## Calculation of maximum atomic spin moment, Fermi velocity and degree of spin polarisation near the Fermi level for crystals that contain antimony

For 11 crystals that contain antimony, the maximum atomic spin moment, Fermi velocity and degree of spin polarisation near the Fermi level were calculated with r2SCAN using GPAW, and the values are given below. All calculations were performed on structures previously relaxed with PBEsol.

| crystal | structure | max. spin moment of an atom (μB) | mean Fermi velocity (×10⁵ m/s) | degree of spin polarisation (%) |
|---|---|---|---|---|
| HfCrSb2 | P-3m1 | 2.98 | 4.1 | 36 |
| MnNiSb | half-Heusler | 3.78 | 8.4 | 77 |
| MnNi2Sb | Heusler | 3.73 | 5.0 | 15 |
| Cr2SbTe | P-6m2 | 3.21 | 4.7 | 42 |
| Mn2FeSb | F-43m | 2.83 | 3.0 | 40 |
| Fe3Sb | Cu3Au type | 2.73 | 4.9 | 34 |
| MnCoSb | half-Heusler | 3.46 | 3.6 | 73 |
| Fe2SbTe | P-6m2 | 1.92 | 2.8 | 35 |
| V2SbTe | P-6m2 | 1.85 | 3.4 | 44 |
| MnIrSb | half-Heusler | 3.61 | 5.2 | 24 |
| VMnSbAs | P3m1 | 3.18 | 3.1 | 20 |

Where the Fermi velocity is higher, the maximum atomic spin moment is mostly larger too. One exception is given by Fe3Sb, whose Fermi velocity (4.9 ×10⁵ m/s) is higher than that of MnCoSb (3.6 ×10⁵ m/s) while its maximum atomic spin moment (2.73 μB) is smaller than that of MnCoSb (3.46 μB). A deviation of the same kind is observed for V2SbTe relative to Mn2FeSb. The Fermi velocity of V2SbTe is higher, at 3.4 ×10⁵ m/s against 3.0 ×10⁵ m/s, but a smaller maximum atomic spin moment is obtained for it (1.85 μB against 2.83 μB).